Using UPET 0.3.1 at the PET-OMat-S level, I obtained the density and mean nearest-neighbour distance for 10 crystals that contain hafnium, as tabulated below. The mean atomic mass in the table is not a result of the calculations but follows directly from each formula.

```
crystal,structure,density (g/cm³),mean atomic mass (u),mean nearest-neighbour distance (Å)
Hf2SiN3,C2/m,11.2,71.2,2.06
HfMo2N3,P-6m2,10.7,68.7,2.21
HfNbC2,R-3m,10.3,73.9,2.28
Hf2Pb2N3F3,Pmmm,9.6,87.0,2.27
Hf3GeO8,Amm2,9.1,61.3,1.96
Zr7HfC6N2,C2/m,7.5,57.3,2.32
Zr3HfO8,P-42m,7.0,48.3,2.07
BaHfTi2O6,R32,6.7,50.8,2.04
CaHfO3,cubic perovskite,6.4,53.3,2.22
ZrHf2Ti4NbSi8,Pmm2,6.2,59.8,2.63
```

Of all entries, ZrHf2Ti4NbSi8 has the largest mean nearest-neighbour distance (2.63 Å) and Hf3GeO8 the smallest (1.96 Å). Within this table, the mean nearest-neighbour distance and the density appear to be unrelated. For Hf2SiN3 and BaHfTi2O6, the densities (11.2 g/cm³ and 6.7 g/cm³) differ clearly, although the mean nearest-neighbour distances (2.06 Å and 2.04 Å) are nearly the same.